For 9 germanium-doped crystals that contain arsenic, we calculated the change in volume per atom, substitution energy and distance to the site's neighbours with MACE-MPA-0, running MACE 0.3.16. Here is what came out.

```
crystal	crystal structure	defect	change in volume (%)	substitution energy (eV)	mean distance to neighbours (Å)
Al4GaAs4P	R3m	Ge-doped, cell of 40 atoms	0.3	1.17	2.4624
AlGaAsP	R3m	Ge-doped, cell of 28 atoms	-0.3	1.08	2.4406
Ga4In2As5P	Pm	Ge-doped, cell of 24 atoms	-1.4	0.90	2.5170
Al5GaAs6	Cm	Ge-doped, cell of 36 atoms	0.5	1.40	2.4932
AlIn5As6	Cm	Ge-doped, cell of 24 atoms	0.3	0.85	2.6007
GaAlAs2	P-4m2	Ge-doped, cell of 32 atoms	0.5	1.21	2.4680
AlInSbAs	R3m	Ge-doped, cell of 28 atoms	0.3	0.82	2.5999
ZnSnAs2	I-42d	Ge-doped, cell of 32 atoms	0.0	0.69	2.5544
GaIn3As4	Amm2	Ge-doped, cell of 32 atoms	0.1	0.80	2.6218
```

Where the substitution energy is higher, the distance to the site's neighbours is usually smaller. Compare Ge-doped Al5GaAs6 with Ge-doped AlGaAsP. The substitution energy is higher for Ge-doped Al5GaAs6 (1.40 eV against 1.08 eV), but the distance to the site's neighbours of Ge-doped Al5GaAs6 is larger (2.4932 Å against 2.4406 Å). Ge-doped ZnSnAs2 and Ge-doped AlIn5As6 break the tendency too, since Ge-doped AlIn5As6 reaches the higher substitution energy (0.85 eV against 0.69 eV) but ends up with the larger distance to the site's neighbours (2.6007 Å against 2.5544 Å). None of the other crystals reaches the distance to the site's neighbours of Ge-doped GaIn3As4, which is 2.6218 Å, and none goes below that of Ge-doped AlGaAsP, which is 2.4406 Å. The 4 crystals that contain indium have a mean distance to the site's neighbours of 2.5848 Å, compared with 2.4837 Å for the rest.

We treat the defects as neutral, with energies given for exchange of atoms with the pure elements.